### Calculated shear modulus, density and bulk modulus of crystals of space group C2/m

For 15 crystals of space group C2/m, the table gives the shear modulus, density and bulk modulus as calculated with PBEsol in the unnamed code.

| crystal | shear modulus (GPa) | density (g/cm³) | bulk modulus (GPa) |
|---|---|---|---|
| Zr3Ti2NbN6 | 169 | 6.981 | 283.99 |
| Zr3HfN4 | 157 | 9.018 | 272.86 |
| Hf2Nb4C3 | 104 | 9.782 | 202.14 |
| Ti2Co3Pt2Ir | 136 | 13.627 | 183.50 |
| Al2NiRh | 65 | 6.869 | 170.91 |
| Al2CoRh | 71 | 6.948 | 168.74 |
| Al2InCu3O6 | 65 | 5.701 | 163.54 |
| SrZrNi4P4 | 89 | 6.538 | 155.70 |
| Y2Hf2O7 | 30 | 6.118 | 110.50 |
| Ti2NiS4 | 65 | 4.391 | 104.88 |
| Al2NiS4 | 44 | 3.587 | 91.01 |
| Cd5PbS6 | 34 | 6.468 | 77.78 |
| LiTa2AgTe6 | 28 | 8.359 | 54.21 |
| TiMo2SnS8 | 30 | 4.355 | 45.67 |
| CaMgSe2 | 12 | 3.359 | 44.36 |

Ti2Co3Pt2Ir has the highest density in the table (13.627 g/cm³), and CaMgSe2 has the lowest density (3.359 g/cm³). In general, the density is higher for crystals whose bulk modulus is higher.

Al2InCu3O6 runs against this tendency: its bulk modulus is higher than that of LiTa2AgTe6 (163.54 GPa vs. 54.21 GPa), but its density is lower (5.701 g/cm³ vs. 8.359 g/cm³). The mean density is 4.700 g/cm³ for the 4 crystals that contain sulfur and 7.573 g/cm³ for the others.